# Table of density, volume per atom and band gap for crystals of space group R3m that contain tellurium

Calculated values, PBE+D3 in CP2K: density, volume per atom and band gap for 10 crystals of space group R3m that contain tellurium, one row per crystal.

| crystal | density (g/cm³) | volume per atom (Å³) | band gap (eV) |
|---|---|---|---|
| CuTeCN | 3.829 | 23.543 | 1.3 |
| Sb2Te2S | 5.939 | 29.682 | 0.4 |
| Ga2TeSe | 5.097 | 28.184 | 0.4 |
| Zn2TeS | 5.011 | 24.061 | 0.3 |
| Bi3SbTe6 | 7.309 | 34.402 | 0.1 |
| BiSb7Te12 | 6.513 | 33.049 | 0.0 |
| ZnHgTeSe | 6.753 | 29.048 | 0.0 |
| CdHgTeSe | 6.701 | 32.188 | 0.0 |
| Zn5Hg2TeS6 | 5.513 | 22.546 | 0.0 |
| Zn4CdTeS4 | 4.695 | 22.275 | 0.0 |

- Of all rows, Bi3SbTe6 shows the largest volume per atom, at 34.402 Å³. The smallest volume per atom belongs to Zn4CdTeS4, at 22.275 Å³.
- On the whole the density goes up with the volume per atom, with some exceptions.
- One exception is Zn2TeS: its volume per atom is larger than that of Zn5Hg2TeS6 (24.061 Å³ against 22.546 Å³), yet its density is lower (5.011 g/cm³ against 5.513 g/cm³).
- Density comes from dividing the mean atomic mass by the volume per atom. In u and Å³ this needs a factor of 1.6605 to give g/cm³.